Computed band gap, density and volume per atom for a set of crystals that contain strontium

What follows is a table of band gap, density and volume per atom for 12 crystals that contain strontium, computed with ABINIT at the PBE level.

\begin{tabular}{lrrr}
\hline
crystal & band gap (eV) & density (g/cm³) & volume per atom (Å³) \\
\hline
SrSi2 (P4\_132) & 0.00 & 3.4 & 23.47 \\
Sr4Bi3 (I-43d) & 0.00 & 6.1 & 37.98 \\
BaSrZr2S6 (P-6m2) & 0.00 & 3.9 & 25.34 \\
Sr2ZnPdSi6 (Cm) & 0.00 & 4.5 & 19.12 \\
Cs5Sr2Bi3 (I4/mmm) & 0.00 & 4.6 & 53.26 \\
SrTiN2 (P4/nmm) & 0.84 & 4.6 & 14.69 \\
SrSnO3 (I4/mcm) & 1.53 & 6.2 & 13.67 \\
SrCeO3 (P3m1) & 1.81 & 5.8 & 15.82 \\
Sr2SbPO6 (Fm-3m) & 1.99 & 5.5 & 12.71 \\
Sr2TiSnO6 (I4/m) & 2.87 & 5.6 & 12.90 \\
SrSnB2O6 (R-3) & 3.60 & 4.4 & 12.26 \\
Sr2HfSnO6 (C2/m) & 3.84 & 6.9 & 13.77 \\
\hline
\end{tabular}

Taken together, the 6 crystals in the table that contain oxygen reach a mean band gap of 2.61 eV, while the others average 0.14 eV. As a rule, though not without exceptions, the crystals whose band gap is larger are those whose volume per atom is smaller. An example that runs the other way is Sr2HfSnO6, whose band gap of 3.84 eV is larger than the 1.99 eV of Sr2SbPO6, while its volume per atom, 13.77 Å³, is larger than the 12.71 Å³ found for Sr2SbPO6.

Measured band gaps are usually larger than those calculated with PBE. With PBE, calculated volumes are usually a little larger than the measured values, so the densities come out slightly low.